Set: 6 crystals of space group Pmm2. Quantities: formation energy, mean nearest-neighbour distance and density. Source: PBE calculations in VASP 6.6.1.

```
crystal      formation energy (eV/atom)  mean nearest-neighbour distance (Å)  density (g/cm³)
Sn8Te3Se3S2                      -0.336                                 2.88              5.7
Y2ScZn8In                        -0.312                                 2.70              6.2
Fe2CoPt3Rh2                      -0.140                                 2.67             14.3
GaInSbAs                         -0.177                                 2.63              5.3
AlInBiP                          -0.089                                 2.58              5.4
HfSi5Ge2C4                        0.141                                 2.06              4.9
```

A higher formation energy usually goes with a smaller mean nearest-neighbour distance in this table. Not all pairs follow the trend. Fe2CoPt3Rh2 has a higher formation energy than GaInSbAs (-0.140 eV/atom vs. -0.177 eV/atom). Its mean nearest-neighbour distance is larger, though: 2.67 Å vs. 2.63 Å. The formation energy spans from -0.336 eV/atom for Sn8Te3Se3S2 to 0.141 eV/atom for HfSi5Ge2C4.

These results say nothing about whether each crystal can be made. Some of the crystals are only known on paper.